# Crystals of space group R-3m: densities of states near the Fermi level

The data set covers 15 crystals of space group R-3m. Their densities of states near the Fermi level are computed values, from PBE calculations run in FLEUR MaX-R8.1. Unlike the other columns, the mean atomic mass comes straight from the composition and involves no calculation of the crystal.

```
crystal	DOS within 0.2 eV of the Fermi level (states/eV per atom)	mean atomic mass (u)
ZnAu4	0.30	170.65
CrW4	0.55	157.47
HfNb	1.47	135.70
Hg2SeS	0.51	128.05
Cd2AsI	0.24	106.66
Hf2SiC	0.36	99.27
ZrNb	1.53	92.06
InCu	0.37	89.18
Zn6GaBi	0.35	83.87
Nb2Cu3Ag	1.66	80.72
Ni4CuAgSn2	0.56	80.45
TiNb	1.63	70.39
Zr2Si	0.43	70.18
SnC	0.14	65.36
Zr3NbC4	0.27	51.83
```

At 1.66 states/eV per atom, the density of states near the Fermi level of Nb2Cu3Ag is the highest in the table, whereas that of SnC, at 0.14 states/eV per atom, is the lowest. Within this table, density of states near the Fermi level and mean atomic mass show no clear relationship.